## Change in volume per atom, distance to the site's neighbours and maximum gap near the Fermi level: results for hafnium-doped crystals

We ran LDA calculations in VASP 6.6.1 for 8 hafnium-doped crystals. The table shows the resulting change in volume per atom, distance to the site's neighbours and maximum gap near the Fermi level.

```
crystal     crystal structure                                                                defect  change in volume (%)  mean distance to neighbours (Å)  max. gap near the Fermi level (eV)
Zr2SiGeO8                 I-4                                            Hf-doped, cell of 24 atoms                 -0.51                           2.1691                               4.175
BaZrO3       cubic perovskite                                            Hf-doped, cell of 35 atoms                 -0.35                           2.0628                               3.155
GaInO3                    R3c                                            Hf-doped, cell of 40 atoms                  1.11                           2.0863                               2.016
KNbO3                      Pm  Hf-doped, +2.25% biaxial strain in the (001) plane, cell of 30 atoms                  0.99                           2.0674                               1.876
SrTiO3       cubic perovskite                                            Hf-doped, cell of 40 atoms                  2.15                           2.0042                               1.856
LuScTiGeO6                 R3                                            Hf-doped, cell of 40 atoms                 -0.72                           2.0971                               1.701
ScNbCo2Sb2                R3m                                            Hf-doped, cell of 24 atoms                  0.11                           2.7952                               1.003
Y2Ni2SiTe                 R3m                                            Hf-doped, cell of 24 atoms                 -1.34                           2.7968                               0.339
```

A larger distance to the site's neighbours tends to go with a smaller change in volume per atom. Hf-doped GaInO3 and Hf-doped BaZrO3 break the trend. With 2.0863 Å, the distance to the site's neighbours of Hf-doped GaInO3 is larger than the 2.0628 Å of Hf-doped BaZrO3. The change in volume per atom of Hf-doped GaInO3 is larger, though: 1.11 % against -0.35 %. Hf-doped ScNbCo2Sb2 and Hf-doped LuScTiGeO6 are also an exception. Hf-doped ScNbCo2Sb2 has the larger distance to the site's neighbours (2.7952 Å against 2.0971 Å), but its change in volume per atom is larger: 0.11 % against -0.72 %. With 2.0863 Å and 2.0971 Å, Hf-doped GaInO3 and Hf-doped LuScTiGeO6 are nearly equal in distance to the site's neighbours. Their change in volume per atom is not: 1.11 % versus -0.72 %. The distance to the site's neighbours is largest for Hf-doped Y2Ni2SiTe, with 2.7968 Å, and smallest for Hf-doped SrTiO3, with 2.0042 Å.